We calculated the volume per atom and density of 14 crystals of two elements with PBEsol, running VASP 6.6.1, and the values are set out in the table below. The mean atomic mass was derived from the formula of each crystal rather than from the calculations.

| crystal | structure | volume per atom (Å³) | mean atomic mass (u) | density (g/cm³) |
|---|---|---|---|---|
| CuPt | R-3m | 13.4 | 129 | 16.0 |
| HfO2 | P6/mmm | 9.6 | 70 | 12.1 |
| PdMo | WC type | 14.7 | 101 | 11.4 |
| HfO2 | R3 | 10.7 | 70 | 10.9 |
| TiTc2 | I4/mmm | 14.3 | 81 | 9.4 |
| NiGe3 | Cu3Au type | 15.7 | 69 | 7.3 |
| GaAs | CsCl type | 18.1 | 72 | 6.6 |
| NiSi | Cm | 11.5 | 43 | 6.3 |
| Ge7Sn | P-43m | 24.2 | 78 | 5.4 |
| NaAg | Fd-3m | 20.4 | 65 | 5.3 |
| SiGe5 | I-4m2 | 22.3 | 65 | 4.9 |
| TiS2 | Fd-3m | 18.6 | 37 | 3.3 |
| KZn | Fd-3m | 29.6 | 52 | 2.9 |
| Ca3Y | Cu3Au type | 37.8 | 52 | 2.3 |

Among the crystals of the table, Ca3Y had the largest volume per atom, at 37.8 Å³, and HfO2 (P6/mmm) the smallest, at 9.6 Å³. Where the density was higher, the volume per atom was mostly smaller.

One exception was PdMo: its density was higher than that of NiSi (11.4 g/cm³ against 6.3 g/cm³), yet its volume per atom, 14.7 Å³, was larger than the 11.5 Å³ of NiSi. PdMo was the denser of the two even though its volume per atom was larger. The reason was the mass of its atoms: their mean mass was 101 u, against 43 u for NiSi, and density is the mean atomic mass divided by the volume per atom. The comparison of Ge7Sn with TiS2 gave one more exception. In spite of the higher density of Ge7Sn, 5.4 g/cm³ compared with 3.3 g/cm³, its volume per atom of 24.2 Å³ was larger than the 18.6 Å³ of TiS2. Although the atoms of Ge7Sn took up more room than those of TiS2, Ge7Sn had the higher density. This was because its atoms were heavier on average, 78 u compared with 37 u, and density is mean atomic mass over volume per atom.